**Crystals of three elements compared by density, volume per atom, maximum zone-centre phonon frequency without LO shift and bulk modulus**

This table covers 13 crystals of three elements. For each, it gives the density, volume per atom, maximum zone-centre phonon frequency without LO shift and bulk modulus, calculated with PET-MAD-S 1.6 in UPET.

| crystal | structure | density (g/cm³) | volume per atom (Å³) | max. phonon at Γ, no LO shift (cm⁻¹) | bulk modulus (GPa) |
|---|---|---|---|---|---|
| Si7SnC8 | R3m | 3.862 | 11.1 | 921.53 | 195.51 |
| MoSiC2 | R3m | 5.340 | 11.5 | 764.03 | 212.92 |
| TaNb3C4 | Pmm2 | 9.090 | 11.6 | 641.27 | 257.82 |
| Sc4GaN5 | I4/m | 4.831 | 11.0 | 575.98 | 198.00 |
| NbMoN2 | Cm | 8.624 | 10.4 | 570.62 | 287.83 |
| GeSn2C | Pmn2_1 | 6.218 | 21.5 | 557.75 | 78.37 |
| Mo2Si3Ge | Amm2 | 7.043 | 13.7 | 396.73 | 183.66 |
| ScZr3Si4 | Imm2 | 5.038 | 17.8 | 394.49 | 122.40 |
| Pd6Si2Ge | P-6 | 9.818 | 14.4 | 357.19 | 164.25 |
| TiVGe4 | F222 | 7.162 | 15.0 | 329.92 | 122.49 |
| MgSn2P2 | R-3m | 4.765 | 22.6 | 288.35 | 42.64 |
| Na3Ag2Cl5 | R-3m | 3.504 | 21.9 | 240.03 | 34.52 |
| La2I3Br3 | P-6 | 5.279 | 35.3 | 147.67 | 27.28 |

The bulk modulus largely runs against the volume per atom. Crystals with a larger volume per atom mostly show a lower bulk modulus. An exception is TaNb3C4. Its volume per atom of 11.6 Å³ is larger than the 11.1 Å³ of Si7SnC8. Its bulk modulus of 257.82 GPa is higher than the 195.51 GPa of Si7SnC8. The highest bulk modulus in the table belongs to NbMoN2 (287.83 GPa). The lowest bulk modulus belongs to La2I3Br3 (27.28 GPa).